# Crystals of space group Cmcm that contain silicon: shear modulus and bulk modulus

Below you will find 13 crystals of space group Cmcm that contain silicon. Their shear modulus and bulk modulus were computed with PET-OMAD-S in UPET. The mean atomic mass column is not computed by the method. It is fixed by the formula of each crystal.

```
crystal  mean atomic mass (u)  shear modulus (GPa)  bulk modulus (GPa)
SrSi                     57.9                28.16                42.9
CaSi                     34.1                41.01                53.9
Ag2SiO3                  48.6                27.70                71.2
SiGe2                    57.8                44.76                72.1
YSi                      58.5                60.93                88.3
ScSi                     36.5                69.78               102.7
ZrTiSi                   55.7                67.81               119.6
ZrSi2                    49.1                93.71               126.4
HfSi2                    78.2                90.48               132.6
TiSi2                    34.7                99.31               132.6
ZrSi                     59.7                87.59               133.3
HfSi                    103.3                79.80               142.5
NbSi                     60.5                82.13               169.7
```

If you compare pairs of crystals, the one with the higher shear modulus mostly also has the higher bulk modulus. An example that breaks the pattern: ZrSi2 (shear modulus 93.71 GPa, bulk modulus 126.4 GPa) and HfSi (shear modulus 79.80 GPa, bulk modulus 142.5 GPa). Although the shear modulus of ZrSi2 is higher, its bulk modulus is lower. The series TiSi2 99.31 GPa, ZrSi2 93.71 GPa, HfSi2 90.48 GPa shows a steady drop in shear modulus as one element moves down its group.